**Table of maximum zone-centre phonon frequency without LO shift, density, minimum optical phonon frequency and volume per atom: crystals that contain phosphorus**

The table below lists the maximum zone-centre phonon frequency without LO shift, density, minimum optical phonon frequency and volume per atom of 12 crystals that contain phosphorus, all calculated with CHGNet 0.3.0 in the chgnet package.

| crystal | structure | max. phonon at Γ, no LO shift (cm⁻¹) | density (g/cm³) | min. optical phonon at Γ (cm⁻¹) | volume per atom (Å³) |
|---|---|---|---|---|---|
| In2AsP | P-4m2 | 207.0 | 5.0 | 27.41 | 28.0 |
| Li3P | P6_3/mmc | 432.7 | 1.4 | 103.39 | 14.9 |
| NiSnPF | P4/mmm | 329.7 | 5.6 | -235.58 | 17.0 |
| Al2SbP | P3m1 | 360.6 | 3.5 | 69.64 | 24.5 |
| Ga2AsP | R3m | 235.6 | 4.6 | 46.48 | 22.0 |
| CoSnPF | P4/mmm | 251.1 | 5.5 | -252.03 | 17.1 |
| Ga4As3P | Pmm2 | 255.5 | 4.9 | 38.60 | 22.9 |
| Al3As2P | Imm2 | 317.3 | 3.2 | 43.87 | 22.5 |
| ZnSnPF | P4/mmm | 303.4 | 5.1 | -257.06 | 19.1 |
| Al2AsP | P-4m2 | 321.6 | 3.0 | 15.22 | 22.1 |
| GaInP2 | R-3m | 211.6 | 5.3 | -224.70 | 19.4 |
| GaInP2 | R3m | 261.4 | 4.4 | 48.30 | 23.1 |

The highest minimum optical phonon frequency in the table belongs to Li3P (103.39 cm⁻¹), and the lowest to ZnSnPF (-257.06 cm⁻¹). There is a general tendency for the density to decrease as the minimum optical phonon frequency increases, with some departures from it. Ga2AsP and Al2AsP run counter to this tendency. Ga2AsP has the higher minimum optical phonon frequency of the two, 46.48 cm⁻¹ against 15.22 cm⁻¹, but a higher density, 4.6 g/cm³ against 3.0 g/cm³. A second departure is seen for NiSnPF relative to ZnSnPF: the minimum optical phonon frequency of NiSnPF is higher, -235.58 cm⁻¹ versus -257.06 cm⁻¹, whereas its density is higher, 5.6 g/cm³ versus 5.1 g/cm³. For the 3 entries that contain tin, the minimum optical phonon frequency averages -248.22 cm⁻¹. The corresponding mean for the other entries is 18.69 cm⁻¹.

Negative entries in the phonon frequency table should be read as imaginary frequencies, and they indicate that the structure is not stable in this form.